Table of longitudinal speed of sound, Poisson's ratio, Debye temperature and Young's modulus for crystals that contain phosphorus

This table contains calculated values of longitudinal speed of sound, Poisson's ratio, Debye temperature and Young's modulus for 7 crystals that contain phosphorus. The calculations used PET-OMAD-S and were carried out in UPET 0.3.1.

```
crystal            longitudinal speed of sound (km/s)  Poisson's ratio  elastic Debye temperature (K)  Young's modulus (GPa)
Al2Ga5As4P3 (R3m)                                 5.3            0.264                            358                  100.3
Al2InBiP2 (Cm)                                    4.5            0.294                            277                   74.5
B2PN (Pmn2_1)                                    12.0            0.176                           1204                  429.0
AlGa3In2P6 (Cm)                                   5.5            0.280                            359                   96.8
Ga6AsP5 (Cm)                                      5.5            0.256                            383                  110.5
In4Sb2AsP (P-42m)                                 3.8            0.304                            212                   56.9
AlIn2As2P (I-4m2)                                 4.6            0.295                            280                   75.6
```

Of all entries, B2PN has the highest longitudinal speed of sound, 12.0 km/s, and In4Sb2AsP the lowest, 3.8 km/s. On the whole, Debye temperature follows longitudinal speed of sound. Entries with a higher longitudinal speed of sound mostly show a higher Debye temperature. Splitting the table into the 4 crystals that contain indium and the remainder gives mean longitudinal speeds of sound of 4.6 km/s and 7.6 km/s, respectively.